Crystals of three elements: formation energy and mean nearest-neighbour distance

Using SevenNet at the SevenNet-l3i5+D3(BJ) level, we calculated the formation energy and mean nearest-neighbour distance of 10 crystals of three elements. The values are listed below. No calculation was needed for the mean atomic mass, which is obtained from the formula.

```
crystal	structure	formation energy (eV/atom)	mean nearest-neighbour distance (Å)	mean atomic mass (u)
ZnSiO3	Imm2	-2.1389	1.83	28.3
Mg2SeS	R3m	-1.3545	2.47	39.9
KNa3Se2	P-4m2	-1.0849	2.99	44.3
GaAlN2	Pmn2_1	-1.0752	1.90	31.2
HgIBr	P-4m2	-0.5946	2.76	135.8
Ag5Cl4F	I4/mmm	-0.5434	2.55	70.0
Ga6TeSe5	Cm	-0.5143	2.48	78.4
Ge5SnN8	R-3m	-0.0644	1.96	42.4
HfSiC2	P3m1	-0.0470	1.95	57.6
GaIn5Sb6	Cm	-0.0399	2.77	114.5
```

As the mean nearest-neighbour distance becomes larger, the mean atomic mass mostly becomes higher too, with some exceptions. Compare KNa3Se2 with Ga6TeSe5: KNa3Se2 has the larger mean nearest-neighbour distance (2.99 Å against 2.48 Å) but the lower mean atomic mass (44.3 u against 78.4 u). KNa3Se2 has the largest mean nearest-neighbour distance in the table, at 2.99 Å, whereas the smallest mean nearest-neighbour distance belongs to ZnSiO3, at 1.83 Å.